# Computed ionisation energy and electron affinity for a set of films with (11-20) faces

Below are 19 films with (11-20) faces with their ionisation energy and electron affinity. All values were calculated with PBE using SIESTA. Relaxation of the structures was done first, with PBEsol.

| crystal | crystal structure | film | ionisation energy (eV) | electron affinity (eV) |
|---|---|---|---|---|
| Na2Li2TeSe(11-20) | R3m | 4.7 Å | 4.16 | 1.500 |
| ZrSiC2(11-20) | R3m | 6.6 Å | 3.26 | 2.532 |
| SrIn2P2(11-20) | P6_3/mmc | 4.1 Å | 3.33 | 2.699 |
| Si2Sn(11-20) | P3m1 | 4.1 Å, H-capped | 4.97 | 2.890 |
| CsVBr3(11-20) | P6_3/mmc | 11.2 Å | 2.93 | 2.909 |
| SiGe2Sn(11-20) | R3m | 6.2 Å, H-capped | 4.61 | 3.178 |
| Si2GeSn(11-20) | R3m | 10.2 Å, H-capped | 4.41 | 3.417 |
| Ga2SbAs(11-20) | R3m | 4.2 Å | 4.87 | 3.528 |
| ScInN2(11-20) | R-3m | 8.1 Å | 3.72 | 3.664 |
| Cd3HgTe3Se(11-20) | R3m | 9.1 Å | 5.19 | 3.776 |
| InAlN2(11-20) | – | 8 Å, In at the surface | 5.15 | 4.041 |
| GeTe(11-20) | R3m | 10.4 Å | 4.67 | 4.075 |
| ScP(11-20) | P6_3/mmc | 3.7 Å | 5.10 | 4.108 |
| Al2SbP(11-20) | R3m | 18.5 Å | 4.51 | 4.178 |
| Si2GeC(11-20) | P3m1 | 3.4 Å | 4.75 | 4.202 |
| Si3C(11-20) | P3m1 | 8.4 Å | 4.52 | 4.445 |
| AlInCdO4(11-20) | R3m | 6.6 Å | 5.97 | 4.586 |
| Ga4InAs2P3(11-20) | R3m | 6.0 Å | 5.13 | 4.740 |
| CdSnO3(11-20) | R-3 | 5.5 Å | 6.60 | 5.195 |

Of all entries, CdSnO3(11-20) has the largest electron affinity, at 5.195 eV, and Na2Li2TeSe(11-20) the smallest, at 1.500 eV. Where the ionisation energy is higher, the electron affinity is mostly larger too. Compare Si2Sn(11-20) with Al2SbP(11-20): ionisation energy 4.97 eV against 4.51 eV, electron affinity 2.890 eV against 4.178 eV. The ionisation energy of Si2Sn(11-20) is higher, yet its electron affinity is smaller. For the 3 crystals that contain cadmium, the mean electron affinity is 4.519 eV, against 3.507 eV for the others.